Computed outward shift of the neighbours and maximum shift of a host atom in point defects in crystals that contain silicon

The following 9 point defects in crystals that contain silicon are listed with their outward shift of the neighbours and maximum shift of a host atom, as calculated with PET-OMAD-S in the program UPET 0.3.1.

```
crystal     crystal structure                                                                   defect  mean outward shift of neighbours (Å)  max. shift of a host atom (Å)
ZrHfMo2Si2             Pmc2_1                                      Hf-on-Zr antisite, cell of 24 atoms                                -0.005                           0.01
MoSi2                  I4/mmm                                             Mo vacancy, cell of 26 atoms                                -0.026                           0.03
Si2GeSnC2                P3m1                        Si-on-Ge antisite (site 2 of 2), cell of 36 atoms                                -0.036                           0.04
NaAlSi                 P4/nmm                                      Si-on-Al antisite, cell of 24 atoms                                -0.064                           0.07
ZrCuSi2                P4/nmm                               Si vacancy (4-fold site), cell of 31 atoms                                -0.075                           0.08
TaNbMoSi6                  P2  Nb-on-Si antisite (next to 1 Mo, 3 Nb, 9 Si and 1 Ta), cell of 36 atoms                                 0.017                           0.14
TaSi3Ge2C2                 Pm                                C vacancy (3-fold site), cell of 31 atoms                                -0.068                           0.24
Si2GeC                     Cm                               Ge vacancy (site 2 of 3), cell of 35 atoms                                -0.308                           0.52
Si11Ge3                    Cm                               Ge vacancy (site 2 of 3), cell of 55 atoms                                -0.476                           0.61
```

Crystals with a larger maximum shift of a host atom tend to have a smaller outward shift of the neighbours. One counterexample is the Nb-on-Si antisite in TaNbMoSi6, whose maximum shift of a host atom of 0.14 Å is larger than that of the Si-on-Ge antisite in Si2GeSnC2 (0.04 Å), although its outward shift of the neighbours, 0.017 Å, is larger than the -0.036 Å of the Si-on-Ge antisite in Si2GeSnC2. A mean outward shift of the neighbours of -0.222 Å is found for the 4 crystals that contain germanium, against -0.031 Å for all other entries. Among these crystals, the outward shift of the neighbours is largest for the Nb-on-Si antisite in TaNbMoSi6 and smallest for the Ge vacancy in Si11Ge3, at 0.017 Å and -0.476 Å respectively.